## Point defects in crystals that contain oxygen: outward shift of the neighbours, maximum shift of a host atom and defect formation energy

We calculated outward shift of the neighbours, maximum shift of a host atom and defect formation energy for 13 point defects in crystals that contain oxygen with MACE-MPA-0. MACE was used for all runs. The results are listed below.

\begin{tabular}{lrrrrr}
\hline
crystal & crystal structure & defect & mean outward shift of neighbours (Å) & max. shift of a host atom (Å) & defect formation energy (eV) \\
\hline
ReTcO6 & P4/mmm & Re-on-Tc antisite, cell of 32 atoms & -0.01 & 0.0 & -1.3 \\
RhIrO4 & Cmmm & Ir-on-Rh antisite, cell of 24 atoms & -0.02 & 0.0 & 0.0 \\
Zr2HfTiO8 & I-42m & Hf-on-Zr antisite, cell of 24 atoms & -0.03 & 0.0 & -0.6 \\
GeSn3O8 & Cmmm & O vacancy (site 1 of 3), cell of 47 atoms & 0.01 & 0.1 & 4.4 \\
Al3GaO6 & Cm & Ga-on-Al antisite (site 3 of 3), cell of 30 atoms & 0.07 & 0.1 & 2.8 \\
Si3GeO8 & Cmmm & Ge-on-Si antisite (site 2 of 2), cell of 24 atoms & 0.07 & 0.1 & 3.2 \\
AlGaO3 & R-3 & Ga vacancy, cell of 39 atoms & 0.13 & 0.2 & 8.9 \\
SrGeO3 & cubic perovskite & Ge-on-Sr antisite, cell of 40 atoms & 0.01 & 0.2 & 5.3 \\
Nb2O5 & – & O vacancy (site 1 of 5), sheet, cell of 27 atoms & 0.07 & 0.2 & 5.5 \\
Y2TaNbO8 & P2 & Nb-on-Y antisite (site 2 of 2), cell of 24 atoms & -0.04 & 0.3 & 4.8 \\
Ba3LiRu2O9 & P6\_3/mmc & O vacancy (6-fold site), cell of 29 atoms & -0.01 & 0.4 & 2.3 \\
La3AlO & Pm-3m & Al-on-La antisite, cell of 40 atoms & -0.06 & 0.4 & 1.4 \\
Sc2SnPbO6 & R3 & Sc vacancy (site 2 of 2), cell of 29 atoms & 0.24 & 0.7 & 9.3 \\
\hline
\end{tabular}

The outward shift of the neighbours ranges from -0.06 Å for the Al-on-La antisite in La3AlO to 0.24 Å for the Sc vacancy in Sc2SnPbO6. In most cases, the crystal with the higher defect formation energy also has the larger outward shift of the neighbours. The Nb-on-Y antisite in Y2TaNbO8 and the Re-on-Tc antisite in ReTcO6 go against this tendency. The Nb-on-Y antisite in Y2TaNbO8 has the higher defect formation energy of the two (4.8 eV against -1.3 eV). Yet its outward shift of the neighbours is smaller: -0.04 Å against -0.01 Å.